Calculated values of elastic constant C12, elastic constant C11, elastic constant C44 and density for crystals of space group Pm-3m

The table below lists the elastic constant C12, elastic constant C11, elastic constant C44 and density of 8 crystals of space group Pm-3m. All values were calculated with HSE06 in the unnamed plane-wave code.

```
crystal  C12 (GPa)  C11 (GPa)  C44 (GPa)  density (g/cm³)
Ti3SnC      193.98     113.48        2.8            6.123
Sc3CuO       58.57     209.54       85.5            4.363
Y3InO        56.31     144.20       52.7            6.097
Y3AlO        54.36     156.06       55.2            4.912
Y3GaO        53.42     161.35       49.4            5.692
Y3CdN        46.23     169.41       72.6            5.814
Y3MgO        45.42     128.93       61.0            4.517
La3YO        41.42      75.73       38.3            6.174
```

- Of all crystals in the table, La3YO has the highest density, at 6.174 g/cm³. The lowest density belongs to Sc3CuO, at 4.363 g/cm³.
- Crystals with a higher density tend to have a lower elastic constant C44.
- Y3CdN and Y3AlO form an exception. The density of Y3CdN (5.814 g/cm³) is higher than that of Y3AlO (4.912 g/cm³). Even so, the elastic constant C44 of Y3CdN (72.6 GPa) is higher than that of Y3AlO (55.2 GPa).
- With a density of 6.123 g/cm³, Ti3SnC is close to Y3InO at 6.097 g/cm³. Its elastic constant C44 of 2.8 GPa, however, lies well apart from the 52.7 GPa of Y3InO.
- The density climbs steadily in the series Y3AlO 4.912 g/cm³, Y3GaO 5.692 g/cm³, Y3InO 6.097 g/cm³, in which one element descends its group.